This table gives shear modulus and bulk modulus for 10 crystals that contain oxygen. The values are not measured. They were calculated with MACE-MPA-0, using MACE 0.3.16.

```json
[
  {"crystal": "LiPO2", "structure": "R-3m", "shear modulus (GPa)": 23.1, "bulk modulus (GPa)": 76.04},
  {"crystal": "Li2BiAsO6", "structure": "R3", "shear modulus (GPa)": 24.1, "bulk modulus (GPa)": 64.93},
  {"crystal": "BaMgSO", "structure": "Cmcm", "shear modulus (GPa)": 30.3, "bulk modulus (GPa)": 54.08},
  {"crystal": "MgZn3Cd2O6", "structure": "P1", "shear modulus (GPa)": 30.5, "bulk modulus (GPa)": 105.14},
  {"crystal": "Lu2O3", "structure": "P-3m1", "shear modulus (GPa)": 55.1, "bulk modulus (GPa)": 165.24},
  {"crystal": "Zr3Hf4TiO4", "structure": "Cm", "shear modulus (GPa)": 67.2, "bulk modulus (GPa)": 172.25},
  {"crystal": "ScAlBi2O6", "structure": "C2/m", "shear modulus (GPa)": 71.8, "bulk modulus (GPa)": 110.62},
  {"crystal": "Ba3Zr2TiO9", "structure": "P4/mmm", "shear modulus (GPa)": 89.9, "bulk modulus (GPa)": 153.59},
  {"crystal": "La2AlFeO6", "structure": "Fm-3m", "shear modulus (GPa)": 97.5, "bulk modulus (GPa)": 161.46},
  {"crystal": "SiGe3O8", "structure": "P2/m", "shear modulus (GPa)": 145.4, "bulk modulus (GPa)": 221.76}
]
```

The shear modulus and the bulk modulus tend to rise together: a higher shear modulus usually goes with a higher bulk modulus. The tendency does not hold for BaMgSO and LiPO2. For BaMgSO, the shear modulus is 30.3 GPa and the bulk modulus is 54.08 GPa. For LiPO2, they are 23.1 GPa and 76.04 GPa. So BaMgSO has the higher shear modulus but the lower bulk modulus. The bulk modulus is highest for SiGe3O8, at 221.76 GPa, and lowest for BaMgSO, at 54.08 GPa.